The table lists 10 crystals of space group Pnnm. For each, it gives the lattice parameter c and density of states near the Fermi level. All values were calculated with PBEsol in SIESTA 5.4.2.

```
crystal  c (Å)  DOS within 0.2 eV of the Fermi level (states/eV per atom)
CoTe2    3.874                                                       0.88
CoSe2    3.608                                                       0.85
CoNiAs2  3.590                                                       0.69
CoPdSn2  3.937                                                       0.56
CuSe2    3.746                                                       0.52
Ge2Sn    3.092                                                       0.47
NiAs2    3.530                                                       0.41
PtGe2    2.929                                                       0.35
PtSi2    2.784                                                       0.33
SnC      3.561                                                       0.09
```

CoPdSn2 has the largest lattice parameter c in the table, at 3.937 Å. PtSi2 has the smallest, at 2.784 Å. The density of states near the Fermi level tends to follow the lattice parameter c. Crystals whose lattice parameter c is larger mostly have a density of states near the Fermi level that is higher. Not every pair fits. CoPdSn2 has the larger lattice parameter c, 3.937 Å compared with 3.608 Å for CoSe2. Its density of states near the Fermi level, 0.56 states/eV per atom, is lower than the 0.85 states/eV per atom of CoSe2. CuSe2 and CoNiAs2 break the tendency too. CuSe2 has the larger lattice parameter c, with 3.746 Å against 3.590 Å. Yet its density of states near the Fermi level is lower. It is 0.52 states/eV per atom, against 0.69 states/eV per atom for CoNiAs2. NiAs2 and SnC are close in lattice parameter c, with 3.530 Å and 3.561 Å. They differ clearly in density of states near the Fermi level. The values are 0.41 states/eV per atom and 0.09 states/eV per atom.